### Change in volume per atom and distance to the site's neighbours of point defects in crystals that contain palladium

We collect here the change in volume per atom and distance to the site's neighbours of 13 point defects in crystals that contain palladium. SCAN calculations in VASP provide every value.

| crystal | crystal structure | defect | change in volume (%) | mean distance to neighbours (Å) |
|---|---|---|---|---|
| PdGe | Pnma | 25% Si | −2.014 | 2.61 |
| NiPdGe | P4/nmm | 25% Fe | −1.058 | 2.80 |
| Al2Pd | antifluorite | 25% Pt | −0.110 | 2.53 |
| Pd | fcc | Pt-doped, cell of 27 atoms | −0.049 | 2.75 |
| PdIr5 | P-3m1 | 25% Pt | −0.014 | 2.71 |
| PdPtS2 | Pmmm | 16.7% P | 0.081 | 2.28 |
| AuPd | R-3m | Hg-doped, cell of 32 atoms | 0.504 | 2.84 |
| Cs4PdPtC4 | P-3m1 | Ag-doped, cell of 40 atoms | 0.686 | 2.01 |
| HfAlPd | half-Heusler | 25% Ag | 1.032 | 2.68 |
| Fe5Co4Pd | P4/mmm | 12.5% Ru | 2.104 | 2.50 |
| PdPtSi2 | Pmc2_1 | 25% Ge | 2.407 | 2.64 |
| FePd | R-3m | 25% Mn | 3.382 | 2.71 |
| PdPt | P4/mmm | 25% Pb, −0.5% biaxial strain in the (001) plane | 4.780 | 2.79 |

The change in volume per atom ranges from −2.014 % for PdGe with 25% Si to 4.780 % for PdPt with 25% Pb. We find no clear connection between the change in volume per atom and the distance to the site's neighbours among these crystals.